The table below lists the calculated electron affinity and band gap of 7 films with (11-20) faces that contain silicon. All values were obtained with PBE in GPAW 26.7.0.

| crystal | crystal structure | film | electron affinity (eV) | band gap (eV) |
|---|---|---|---|---|
| Si2GeSn(11-20) | R3m | 6.2 Å, H-capped | 3.4 | 1.420 |
| Si3Sn(11-20) | P3m1 | 4.1 Å, H-capped | 2.9 | 2.647 |
| Si(11-20) | R-3 | 16.5 Å, H-capped | 4.1 | 0.290 |
| SiSn3(11-20) | R3m | 6.7 Å, H-capped | 3.7 | 1.001 |
| SiGe(11-20) | P-3m1 | 7.9 Å, H-capped | 3.3 | 1.434 |
| SiGe2Sn(11-20) | R3m | 8.3 Å, H-capped | 3.6 | 0.949 |
| Si3Ge(11-20) | R3m | 7.8 Å, H-capped | 3.5 | 1.214 |

The band gap ranges from 0.290 eV for Si(11-20) up to 2.647 eV for Si3Sn(11-20). In general, the electron affinity is smaller where the band gap is larger, although the trend is not strict. Compare SiSn3(11-20) with SiGe2Sn(11-20). The band gap is larger for SiSn3(11-20) (1.001 eV against 0.949 eV), but the electron affinity of SiSn3(11-20) is larger (3.7 eV against 3.6 eV).